This table holds calculated values, not measured ones: the ionisation energy, electron affinity and minimum direct gap of 14 films that contain oxygen, obtained with revPBE in GPAW 26.7.0. For the structures themselves I relied on a prior relaxation with PBE.

```
crystal           crystal structure                     film  ionisation energy (eV)  electron affinity (eV)  minimum direct gap (eV)
Al2O3(100)                     C2/m                    5.8 Å                   6.847                     2.6                      4.3
HfO2(100)                    Pca2_1                   10.5 Å                   6.887                     2.6                      4.2
ZrO2(100)                  P4_2/nmc                    3.6 Å                   6.110                     2.5                      3.7
MgSiO3(001)                    C2/c                    5.0 Å                   5.564                     2.4                      3.2
Mg3ZnO4(100)                 I4/mmm                   10.7 Å                   4.594                     2.2                      2.9
ZrTiO4(010)                P2_12_12                   10.3 Å                   6.598                     3.7                      2.9
Y2Al2SeO5(11-20)                  –  11 Å, Se at the surface                   6.896                     4.1                      2.8
HfTiO4(001)                    P2/c                    5.1 Å                   5.922                     3.2                      2.8
TiO2(100)                      Pbcn                    9.2 Å                   7.638                     5.2                      2.4
MgZnO2(11-20)                  P3m1                    4.9 Å                   5.533                     3.2                      2.3
GeO2(001)                  P4_12_12                    9.1 Å                   7.706                     5.5                      2.2
GeSnO4(001)                  P2_1/c                   10.3 Å                   6.882                     5.9                      1.0
Cs2O(11-20)                    R-3m                   10.7 Å                   1.949                     1.3                      0.6
Rh2O3(0001)                    R-3c                    9.4 Å                   4.818                     4.4                      0.5
```

- I find the highest ionisation energy for GeO2(001), 7.706 eV, and the lowest for Cs2O(11-20), 1.949 eV.
- A higher ionisation energy usually goes with a larger electron affinity here.
- Al2O3(100) and Rh2O3(0001) go against this: with 6.847 eV against 4.818 eV, Al2O3(100) has the higher ionisation energy, while its electron affinity (2.6 eV) is smaller than that of Rh2O3(0001) (4.4 eV).